Defect formation energy and maximum gap near the Fermi level for a set of fluorine interstitials in crystals that contain selenium

The table lists the defect formation energy and maximum gap near the Fermi level of 8 fluorine interstitials in crystals that contain selenium, calculated with PBE+D3(BJ) in GPAW.

```
crystal	crystal structure	defect	defect formation energy (eV)	max. gap near the Fermi level (eV)
Mo2SeS3	P3m1	F interstitial, cell of 25 atoms	-0.4	0.55
SnSe2	CdI2 type	F interstitial, cell of 28 atoms	-1.5	0.29
HfSnSe4	P-3m1	F interstitial, cell of 25 atoms	-1.6	0.45
ZrSe2	CdI2 type	F interstitial, cell of 25 atoms	-1.7	0.33
Mo2Se3S	P3m1	F interstitial, cell of 25 atoms	-0.3	0.32
SnSeS	P3m1	F interstitial, cell of 28 atoms	-1.2	0.28
ZrSeS	P3m1	F interstitial, cell of 28 atoms	-1.7	0.63
WSe2	P6_3/mmc	F interstitial, +2.4% biaxial strain in the (0001) plane, cell of 25 atoms	-0.1	0.67
```

The F interstitial in WSe2 and the F interstitial in SnSeS mark the two ends of the maximum gap near the Fermi level range, at 0.67 eV and 0.28 eV respectively. Within this set, the defect formation energy gives no useful indication of the maximum gap near the Fermi level. For the crystals that contain tin, 3 in number, the maximum gap near the Fermi level averages 0.34 eV. The others average 0.50 eV. All defects considered are neutral. Their energies are given for exchange of atoms with the pure elements.